A look at point defects in crystals that contain oxygen through their maximum atomic spin moment and distance to the site's neighbours

The table below lists the maximum atomic spin moment and distance to the site's neighbours of 9 point defects in crystals that contain oxygen, all calculated with PBEsol in the unnamed plane-wave code.

| crystal | crystal structure | defect | max. spin moment of an atom (μB) | mean distance to neighbours (Å) |
|---|---|---|---|---|
| MgZnO2 | P3m1 | 16.7% Mn | 3.820 | 2.0192 |
| Bi2SeO2 | I4/mmm | P-doped, cell of 25 atoms | 0.415 | 3.5086 |
| WO3 | P4/ncc | Pt-doped, cell of 32 atoms | 0.495 | 1.9023 |
| LiLa2FeO6 | R-3 | Rh-doped, cell of 40 atoms | 2.199 | 1.9320 |
| VBrO | – | 25% Cl, sheet | 1.755 | 2.3763 |
| Y2Sc4O9 | R3 | 5.56% N | 0.585 | 2.3476 |
| LiNbO3 | R3c | Fe-doped, cell of 40 atoms | 3.176 | 2.1078 |
| VO2 | P4_2/mnm | Ti-doped, cell of 24 atoms | 0.917 | 1.9536 |
| LaAlO3 | R-3c | 12.5% Ni | 0.768 | 1.9299 |

The distance to the site's neighbours does not appear to follow the maximum atomic spin moment in any clear way for this set of crystals. No crystal here exceeds MgZnO2 with 16.7% Mn in maximum atomic spin moment, which reaches 3.820 μB, and none falls below P-doped Bi2SeO2, at 0.415 μB.